Crystals that contain chlorine and their Young's modulus, minimum optical phonon frequency, bulk modulus and elastic constant C33

The table below gives the Young's modulus, minimum optical phonon frequency, bulk modulus and elastic constant C33 of 13 crystals that contain chlorine. All values come from PET-OMAD-S calculations carried out in UPET.

| crystal | structure | Young's modulus (GPa) | min. optical phonon at Γ (cm⁻¹) | bulk modulus (GPa) | C33 (GPa) |
|---|---|---|---|---|---|
| Cs2GeSnCl6 | P4/mmm | 33 | -130.37 | 26.73 | 60.24 |
| Mg2CdPI2Cl | P4/mmm | 78 | -87.71 | 53.96 | 100.74 |
| Na4TlBrCl4 | R-3m | 32 | 32.02 | 22.69 | 38.99 |
| Cs5Br4Cl | I4/m | 15 | 32.46 | 12.92 | 29.61 |
| NaAgCl2 | P4/mmm | 37 | 51.71 | 42.00 | 72.52 |
| LaTlAsCl | R3m | 26 | 53.88 | 22.30 | 25.92 |
| LaCl3 | P6_3/m | 34 | 62.51 | 25.18 | 39.06 |
| Ba2PCl | R-3m | 40 | 71.92 | 29.28 | 37.43 |
| Sc3Ge2Cl | P-3m1 | 63 | 87.02 | 48.18 | 79.34 |
| Pt2NCl | P-4m2 | 62 | 104.77 | 139.42 | 271.05 |
| Sc3Si2Cl | P-3m1 | 78 | 116.14 | 60.65 | 106.28 |
| AlCl3 | R-3c | 80 | 116.81 | 41.26 | 107.67 |
| Sc3C2Cl | P-3m1 | 173 | 124.89 | 100.50 | 170.75 |

The table shows a general tendency for the minimum optical phonon frequency to rise as the Young's modulus rises. Compare Mg2CdPI2Cl with LaCl3. The Young's modulus of Mg2CdPI2Cl is higher (78 GPa against 34 GPa), while its minimum optical phonon frequency is lower (-87.71 cm⁻¹ against 62.51 cm⁻¹). In the series Sc3C2Cl 124.89 cm⁻¹, Sc3Si2Cl 116.14 cm⁻¹, Sc3Ge2Cl 87.02 cm⁻¹, one element descends its group and the minimum optical phonon frequency declines with every substitution. In the table, a negative frequency denotes an imaginary one, and an imaginary frequency indicates that the structure is not stable in this form.